So what's in the table: 18 films that contain tin, with work function and surface energy for each, worked out using PBEsol in CP2K 2026.2.

\begin{tabular}{lrrrr}
\hline
crystal & crystal structure & film & work function (eV) & surface energy (J/m²) \\
\hline
FeRu2Sn(110) & Heusler & 6.5 Å & 4.729 & 1.955 \\
Na3Sn(100) & I4/mmm & 4.8 Å & 2.812 & 0.278 \\
Fe3Sn(110) & Fm-3m & 4.2 Å & 4.436 & 1.385 \\
Rh2Sn(100) & Pnma & 5.5 Å & 4.210 & 1.189 \\
AuSn4(010) & Ccce & 17.6 Å & 4.115 & 0.461 \\
Si3Ge4Sn2C(010) & Imm2 & 6.0 Å & 4.630 & 0.918 \\
CuAuSn8(010) & C222 & 11.6 Å & 4.176 & 0.441 \\
SiGeSn2(010) & Cm & 5.5 Å & 4.140 & 0.367 \\
Sn2Sb2Te5(010) & Cm & 9.3 Å & 4.447 & 0.285 \\
Cu3Sn(100) & Pmmn & 4.3 Å & 4.668 & 0.966 \\
ZrTiSn2(100) & Pmn2\_1 & 8.5 Å & 3.997 & 1.202 \\
VSn2(010) & Fddd & 7.1 Å & 4.255 & 1.155 \\
CuAuSn2(10-10) & P-3m1 & 11.0 Å & 4.427 & 0.814 \\
NiCuAgSn(100) & Pmn2\_1 & 8.7 Å & 4.575 & 1.151 \\
Sc2Ni2Sn(100) & P4/mbm & 7.0 Å & 3.566 & 1.625 \\
Ni3Sn4(001) & C2/m & 5.0 Å & 4.445 & 0.925 \\
CuAg2Sn(100) & Pmmn & 6.9 Å & 4.571 & 0.856 \\
LiCdSn(11-20) & P6\_3/mmc & 7.2 Å & 4.356 & 0.448 \\
\hline
\end{tabular}

If you try to line up work function against surface energy here, no pattern really shows up.